Using UPET 0.3.1, we computed the substitution energy, change in volume per atom and distance to the site's neighbours of 10 lead-doped crystals at the PET-MAD-S 1.6+D3(BJ) level. The results are listed in the table.

| crystal | crystal structure | defect | substitution energy (eV) | change in volume (%) | mean distance to neighbours (Å) |
|---|---|---|---|---|---|
| YNbO4 | P2/c | Pb-doped, cell of 24 atoms | 8.48 | 1.06 | 2.395 |
| Sr2HfSnO6 | I4/m | Pb-doped, cell of 40 atoms | 3.16 | 1.34 | 2.126 |
| GaInBiAs | R3m | Pb-doped, cell of 28 atoms | 1.02 | 1.41 | 2.839 |
| Cu3PSe4 | Pmn2_1 | Pb-doped, cell of 32 atoms | 0.46 | 3.86 | 2.900 |
| Cu2ZnSnS4 | I-4 | Pb-doped, cell of 32 atoms | 1.44 | 4.72 | 2.744 |
| Al3GaSb3As | R3m | Pb-doped, cell of 32 atoms | 1.02 | 1.92 | 2.849 |
| GaIn4Sb3As2 | Cm | Pb-doped, cell of 30 atoms | 0.91 | 1.08 | 2.848 |
| AlGaIn2As2P2 | Cm | Pb-doped, cell of 32 atoms | 1.34 | 0.91 | 2.632 |
| GaAs | zinc blende | Pb-doped, cell of 32 atoms | 1.59 | 2.47 | 2.663 |
| Ba2TiSnO6 | Fm-3m | Pb-doped, cell of 40 atoms | 2.91 | 1.49 | 2.145 |

Values of the substitution energy span the interval between 0.46 eV, found for Pb-doped Cu3PSe4, and 8.48 eV, found for Pb-doped YNbO4. In general, the distance to the site's neighbours decreases as the substitution energy increases, so that a higher substitution energy mostly goes with a smaller distance to the site's neighbours.

This trend is not without exceptions. Pb-doped YNbO4 has a higher substitution energy than Pb-doped Sr2HfSnO6 (8.48 eV against 3.16 eV), yet its distance to the site's neighbours is larger (2.395 Å against 2.126 Å). The 3 crystals that contain oxygen have a mean substitution energy of 4.85 eV, compared with 1.11 eV for the remaining crystals.

All defects considered are neutral, with energies given for atoms exchanged with the pure elements.